For 9 crystals that contain titanium I computed formation energy and volume per atom at the PBEsol level in Quantum ESPRESSO 7.5. The table gives the values.

| crystal | structure | formation energy (eV/atom) | volume per atom (Å³) |
|---|---|---|---|
| Ti2S3O | Amm2 | −1.69 | 16.163 |
| TiW2 | CdI2 type | −0.08 | 15.608 |
| ZrTi2TaSi6Ge2 | C2 | −0.59 | 14.912 |
| Ti2NiPtSi2 | Pmn2_1 | −0.99 | 13.704 |
| Hf3TiO8 | C222 | −3.49 | 13.130 |
| TiZnCdSnO6 | R3 | −1.95 | 11.565 |
| Zr2TiO6 | I4/mmm | −3.27 | 10.283 |
| Ti5CN4 | R-3m | −1.77 | 9.411 |
| Ti3SiO8 | R-3 | −2.83 | 8.936 |

The largest value of volume per atom in this set, 16.163 Å³, is that of Ti2S3O. The smallest, 8.936 Å³, is that of Ti3SiO8. On the whole, a larger volume per atom goes with a higher formation energy in this table. An exception is Hf3TiO8: its volume per atom (13.130 Å³) is larger than that of Ti5CN4 (9.411 Å³), yet its formation energy (−3.49 eV/atom) is lower than that of Ti5CN4 (−1.77 eV/atom).